**Point defects in crystals that contain platinum compared by distance to the site's neighbours and density of states near the Fermi level**

This memo covers 7 point defects in crystals that contain platinum. Their distance to the site's neighbours and density of states near the Fermi level come from BEEF-vdW calculations run in VASP 6.6.1 and are given in the table that follows.

```
crystal,crystal structure,defect,mean distance to neighbours (Å),DOS within 0.4 eV of the Fermi level (states/eV per atom)
PtSi,Pnma,6.25% Cu,2.655,0.28
PtSn2,fluorite,"Au-doped, cell of 24 atoms",2.932,0.43
Al3Pt2,P-3m1,"Ga-doped, cell of 45 atoms",2.627,0.20
CoPtO2,R-3m,14.3% Ag,2.137,0.27
AlPt2,Pnma,6.25% Pd,2.833,0.37
Pt3Sn4,R-3m,6.25% Pb,3.011,0.37
Al2Pt,antifluorite,"Hg-doped, cell of 24 atoms",2.734,0.39
```

The density of states near the Fermi level spans a range from 0.20 states/eV per atom for Ga-doped Al3Pt2 up to 0.43 states/eV per atom for Au-doped PtSn2. Sorting by density of states near the Fermi level and by distance to the site's neighbours gives broadly similar orders, since crystals with a higher density of states near the Fermi level tend to have a larger distance to the site's neighbours. A counterexample: Hg-doped Al2Pt (density of states near the Fermi level 0.39 states/eV per atom, distance to the site's neighbours 2.734 Å) and Pt3Sn4 with 6.25% Pb (density of states near the Fermi level 0.37 states/eV per atom, distance to the site's neighbours 3.011 Å). The density of states near the Fermi level of Hg-doped Al2Pt is higher, yet its distance to the site's neighbours is smaller.